Films that contain gallium: computed mean nearest-neighbour distance and electron affinity

Calculations with PBE in GPAW 26.7.0 were carried out for 6 films that contain gallium, and the resulting mean nearest-neighbour distance and electron affinity are collected in the table.

```
crystal         crystal structure    film  mean nearest-neighbour distance (Å)  electron affinity (eV)
LiGaS2(11-20)                 R3m   7.2 Å                                 2.35                     3.4
GaAlAs2(11-20)               P3m1   8.1 Å                                 2.46                     3.8
GaAs(11-20)              wurtzite   8.1 Å                                 2.47                     3.8
Ga2InAs3(010)                Imm2  12.5 Å                                 2.51                     4.2
GaInAs2(100)                   C2  14.8 Å                                 2.53                     4.3
AlGa5As6(010)                  Cm   6.1 Å                                 2.48                     4.7
```

A larger mean nearest-neighbour distance mostly goes together with a larger electron affinity in this table. An exception is found for Ga2InAs3(010) and AlGa5As6(010): Ga2InAs3(010) has the larger mean nearest-neighbour distance of the two (2.51 Å against 2.48 Å), yet its electron affinity is smaller (4.2 eV against 4.7 eV). Of all entries, AlGa5As6(010) has the largest electron affinity, at 4.7 eV, while LiGaS2(11-20) has the smallest electron affinity, at 3.4 eV.